**Results for crystals of space group Pmm2: mean nearest-neighbour distance, minimum optical phonon frequency and maximum zone-centre phonon frequency without LO shift**

Runs in SevenNet with SevenNet-0 gave the mean nearest-neighbour distance, minimum optical phonon frequency and maximum zone-centre phonon frequency without LO shift of the 14 crystals of space group Pmm2 listed in the table.

| crystal | mean nearest-neighbour distance (Å) | min. optical phonon at Γ (cm⁻¹) | max. phonon at Γ, no LO shift (cm⁻¹) |
|---|---|---|---|
| CrMoN2 | 2.074 | 127 | 649.1 |
| NiPtMo2 | 2.699 | 70 | 201.1 |
| NaLiTa2O6 | 2.014 | 69 | 846.3 |
| Hf3NbO8 | 2.051 | 66 | 617.1 |
| TaNbP2 | 2.544 | 63 | 321.4 |
| KGaSeO | 2.236 | 50 | 394.6 |
| In2CuAg4Au | 2.888 | 46 | 147.0 |
| Zn11Cd | 2.733 | 23 | 169.6 |
| In3Cu2Au2Sn | 2.737 | 15 | 162.2 |
| Hg2Pb2Te2SeS | 2.785 | 10 | 188.1 |
| HfSnPb2O6 | 2.157 | -55 | 690.6 |
| RhRu11 | 2.614 | -107 | 258.3 |
| TiPbBi2O6 | 2.082 | -179 | 850.1 |
| BaTiTe2H2 | 2.286 | -181 | 1821.6 |

In most cases, a crystal with a higher maximum zone-centre phonon frequency without LO shift showed a smaller mean nearest-neighbour distance. One case ran the other way: BaTiTe2H2, with the higher maximum zone-centre phonon frequency without LO shift (1821.6 cm⁻¹ against 617.1 cm⁻¹ for Hf3NbO8), had a mean nearest-neighbour distance of 2.286 Å, larger than the 2.051 Å of Hf3NbO8. The mean nearest-neighbour distance ranged from 2.014 Å for NaLiTa2O6 up to 2.888 Å for In2CuAg4Au. The phonon table listed an imaginary mode as a negative frequency. Such a mode meant that the structure was not stable in this form.